# Computed volume per atom, band gap and lattice parameter c of crystals of space group P-31m

The following 7 crystals of space group P-31m were calculated with revTPSS in VASP 6.6.1. The table gives their volume per atom, band gap and lattice parameter c.

| crystal | volume per atom (Å³) | band gap (eV) | c (Å) |
|---|---|---|---|
| SrSb2O6 | 14.82 | 3.12 | 5.4523 |
| BaSb2O6 | 16.04 | 3.21 | 5.8300 |
| CaSb2O6 | 13.64 | 3.02 | 5.0867 |
| PbAs2O6 | 12.85 | 2.28 | 5.4916 |
| HgAs2O6 | 11.82 | 0.86 | 5.0815 |
| PbSb2O6 | 14.77 | 2.02 | 5.3903 |
| W2C | 12.32 | 0.00 | 4.7339 |

As a rule, the band gap rises as the lattice parameter c rises, although individual crystals deviate. Compare PbAs2O6 and SrSb2O6: the lattice parameter c is 5.4916 Å for PbAs2O6 and 5.4523 Å for SrSb2O6, so PbAs2O6 has the larger lattice parameter c. Its band gap is nevertheless smaller, at 2.28 eV against 3.12 eV. Replacing one element by the next heavier one in its group raises the lattice parameter c at every step: CaSb2O6 5.0867 Å, SrSb2O6 5.4523 Å, BaSb2O6 5.8300 Å. Despite a similar lattice parameter c of 5.0867 Å for CaSb2O6 and 5.0815 Å for HgAs2O6, the two differ in band gap: 3.02 eV against 0.86 eV. The largest and smallest values of lattice parameter c are found for BaSb2O6 (5.8300 Å) and W2C (4.7339 Å) respectively.